## Calculated effective electron mass and band gap for crystals of 5 elements

Calculations with r2SCAN in VASP supplied the effective electron mass and band gap for the 11 crystals of 5 elements listed here. Before these calculations, the structures were relaxed with a different method, PBE. No calculation was needed for the mean atomic mass, which is fixed by the composition of each crystal.

| crystal | structure | electron mass (mₑ) | mean atomic mass (u) | band gap (eV) |
|---|---|---|---|---|
| ZrHfSiGeO8 | I-4 | 1.8 | 42 | 4.6 |
| CaMgWMoO8 | I-4 | 2.1 | 39 | 3.5 |
| MgCdWMoO8 | P2 | 2.1 | 45 | 3.0 |
| TaNbSbAsO10 | Amm2 | 1.1 | 45 | 3.0 |
| HfSiGeSnO8 | Cm | 0.4 | 44 | 2.8 |
| BaCaZrTiO6 | F-43m | 0.7 | 41 | 2.8 |
| CaNbCrPbO6 | F-43m | 0.6 | 49 | 1.6 |
| MgZn2CdTe2Se2 | Cmm2 | 0.1 | 85 | 1.4 |
| K8Ag2Au2BiSb3 | Cm | 0.4 | 94 | 1.3 |
| ScAlGaBP4 | Pm | 0.4 | 35 | 1.0 |
| Li2Pt4BiAsO8 | P4mm | 0.4 | 75 | 0.8 |

There is a general tendency for the effective electron mass to be larger where the band gap is larger. One departure from the rule concerns MgZn2CdTe2Se2 and Li2Pt4BiAsO8. Although MgZn2CdTe2Se2 has the larger band gap (1.4 eV, compared with 0.8 eV), its effective electron mass of 0.1 mₑ is smaller than the 0.4 mₑ of Li2Pt4BiAsO8. Averaged over the 8 crystals that contain oxygen, the effective electron mass is 1.2 mₑ. For the remainder, the average is 0.3 mₑ.